# Change in volume per atom and distance to the site's neighbours of point defects in crystals that contain antimony from calculation

The table lists 11 point defects in crystals that contain antimony with their change in volume per atom and distance to the site's neighbours, calculated with PET-OMat-S in UPET 0.3.1.

```
crystal      crystal structure                                                                defect  change in volume (%)  mean distance to neighbours (Å)
GaIn5SbP5                 P3m1                                            Sn-doped, cell of 48 atoms                  1.23                           2.6375
CuSbS2                    Pnma                                            Mn-doped, cell of 32 atoms                  0.99                           2.3829
B5Sb2AsP2                  R3m                                            Bi-doped, cell of 30 atoms                  0.98                           2.2884
AlGa2Sb3                    Cm                                                              8.33% Te                  0.87                           2.7983
K3Au3Sb2                  R-3m                                            Cd-doped, cell of 32 atoms                  0.80                           2.8002
ZnHgSn2Sb4                 I-4                                                              12.5% Tl                  0.57                           2.9380
Ca3SbAs                   Pmm2                       5.56% La, −1% biaxial strain in the (001) plane                  0.27                           3.3312
K5CuSb2                   R-3m  Ge-doped, +1.2% biaxial strain in the (0001) plane, cell of 32 atoms                 -0.21                           2.3332
AlGa2In3Sb6                 Cm                                            Hg-doped, cell of 24 atoms                 -0.57                           2.8126
KBa4Sb3O                  Fmmm                                            Sr-doped, cell of 36 atoms                 -0.76                           2.3842
MnNiSb            half-Heusler                                                                25% Ge                 -4.01                           2.4668
```

Ca3SbAs with 5.56% La has the largest distance to the site's neighbours in the table, 3.3312 Å, and Bi-doped B5Sb2AsP2 the smallest, 2.2884 Å. No clear link between change in volume per atom and distance to the site's neighbours can be seen in these values.